Calculated mean nearest-neighbour distance and surface energy of films with (0001) faces

The 10 films with (0001) faces in the table were treated with EAM in LAMMPS 22 Jul 2025, and their mean nearest-neighbour distance and surface energy are given as calculated.

| crystal | crystal structure | film | mean nearest-neighbour distance (Å) | surface energy (J/m²) |
|---|---|---|---|---|
| Mg(0001) | R-3m | 20.8 Å | 3.159 | 0.4 |
| Au(0001) | hcp | 17.0 Å | 2.836 | 0.8 |
| Al(0001) | P6_3/mmc | 16.4 Å | 2.846 | 0.9 |
| Ag(0001) | hcp | 12.1 Å | 2.872 | 0.9 |
| Ag3Au(0001) | P6_3/mmc | 11.8 Å | 2.827 | 0.9 |
| Cu(0001) | P6_3/mmc | 14.7 Å | 2.542 | 1.2 |
| Al3Ni2(0001) | P-3m1 | 19.6 Å | 2.429 | 1.4 |
| ZrTi3(0001) | P6_3/mmc | 4.7 Å | 2.929 | 1.4 |
| Ni(0001) | hcp | 4.1 Å | 2.472 | 1.4 |
| Zr(0001) | P6/mmm | 14.7 Å | 2.998 | 1.7 |

Between the mean nearest-neighbour distance and the surface energy of these crystals there is no clear connection. The surface energy ranges from 0.4 J/m² for Mg(0001) to 1.7 J/m² for Zr(0001).